## Films that contain scandium: calculated electron affinity, minimum direct gap and ionisation energy

We consider 9 films that contain scandium. Their electron affinity, minimum direct gap and ionisation energy were calculated at the PBE level with VASP and are listed in the table.

| crystal | crystal structure | film | electron affinity (eV) | minimum direct gap (eV) | ionisation energy (eV) |
|---|---|---|---|---|---|
| ScNbO4(001) | I4_1/a | 5.3 Å | 3.392 | 3.767 | 7.107 |
| ScTaO4(001) | P2/c | 10.3 Å | 3.403 | 3.297 | 6.698 |
| LuScO3(001) | C2/m | 5.9 Å | 2.256 | 3.718 | 5.974 |
| ScCuTe2(11-20) | P3m1 | 8.5 Å | 3.945 | 1.046 | 4.943 |
| Lu2YSc3In3N9(010) | – | 7 Å, Lu at the surface | 2.870 | 1.361 | 4.042 |
| Sc3In2N5(010) | Immm | 4.6 Å | 2.570 | 1.399 | 3.969 |
| Sc4InN5(110) | I4/mmm | 9.1 Å | 2.948 | 0.886 | 3.834 |
| Lu2Sc3N5(010) | Immm | 6.9 Å | 3.151 | 0.224 | 3.374 |
| YScN2(110) | P4/mmm | 7.1 Å | 2.978 | 0.171 | 3.150 |

A larger minimum direct gap is mostly accompanied by a higher ionisation energy in this set, though not in every case. Compared with ScCuTe2(11-20), Sc3In2N5(010) has a larger minimum direct gap (1.399 eV versus 1.046 eV) but an ionisation energy that is lower (3.969 eV versus 4.943 eV), contrary to the general tendency. The highest ionisation energy in the table belongs to ScNbO4(001) (7.107 eV), and the lowest to YScN2(110) (3.150 eV).